The table lists the elastic constant C12, minimum optical phonon frequency and Young's modulus of 9 crystals of four elements, calculated with PET-OMAD-S in UPET.

```
crystal             C12 (GPa)  min. optical phonon at Γ (cm⁻¹)  Young's modulus (GPa)
Ga3InB2P6 (P3m1)           59                             41.6                  124.8
Mg3ZnHg2Se6 (P3m1)         43                             15.1                   35.7
Al4Bi2SbAs (P-42m)         37                             43.3                   63.5
HfSiGe4N8 (R3m)           168                            148.0                  321.6
TiZnCu2S4 (I-42m)          84                             68.7                   48.7
GaCuSiSe4 (I-4)            25                             71.9                   66.9
Zr2Ge2SeS (P4mm)           90                            108.1                  172.1
Zr3Hf2VN6 (P3m1)          152                             68.0                  341.0
TiNb3Si2C6 (P3m1)         127                             54.1                  176.0
```

Crystals with a higher elastic constant C12 mostly have a higher Young's modulus. The tendency does not hold for Mg3ZnHg2Se6 against GaCuSiSe4. With an elastic constant C12 of 43 GPa against 25 GPa, Mg3ZnHg2Se6 still has a Young's modulus of 35.7 GPa, which is lower than the 66.9 GPa of GaCuSiSe4. HfSiGe4N8 has the highest elastic constant C12 in the table, 168 GPa. GaCuSiSe4 has the lowest elastic constant C12, 25 GPa.